**Band gap, lattice parameter b and lattice parameter a of crystals of space group P-1 that contain oxygen**

With PBEsol in SIESTA 5.4.2, the band gap, lattice parameter b and lattice parameter a were calculated for 10 crystals of space group P-1 that contain oxygen. The results are listed in the table. The mean atomic mass is fixed by the formula. It is not obtained from the calculations. Measured band gaps are usually larger than those calculated with PBEsol. These results do not establish that all of the crystals can be made. Some exist only on paper.

\begin{tabular}{lrrrr}
\hline
crystal & band gap (eV) & b (Å) & a (Å) & mean atomic mass (u) \\
\hline
ZnSn3O4 & 0.8 & 5.993 & 5.937 & 60.7 \\
Sr5Sb3O12 & 0.0 & 5.979 & 5.852 & 49.8 \\
HfSiSn2O8 & 2.1 & 4.991 & 4.955 & 47.7 \\
WMoO6 & 1.6 & 5.255 & 5.143 & 47.0 \\
Sr5Sb2PO12 & 0.0 & 5.784 & 5.705 & 45.2 \\
Zr2HfTiO8 & 2.4 & 5.717 & 4.792 & 44.7 \\
HfSiGeSnO8 & 1.7 & 5.476 & 4.603 & 43.8 \\
HfSi2SnO8 & 2.4 & 5.282 & 4.573 & 40.1 \\
MgWH2O5 & 4.5 & 5.811 & 5.662 & 32.2 \\
MgMoH2O5 & 3.8 & 5.778 & 5.641 & 22.5 \\
\hline
\end{tabular}

Nearly equal mean atomic mass does not mean equal band gap here. Sr5Sb2PO12 has 45.2 u and 0.0 eV. Zr2HfTiO8 has 44.7 u and 2.4 eV. When the crystals are compared, a higher mean atomic mass is usually matched by a smaller band gap. HfSiSn2O8 is an exception. Its mean atomic mass is higher than that of Sr5Sb2PO12 (47.7 u against 45.2 u). Yet its band gap, 2.1 eV, is larger than that of Sr5Sb2PO12, 0.0 eV.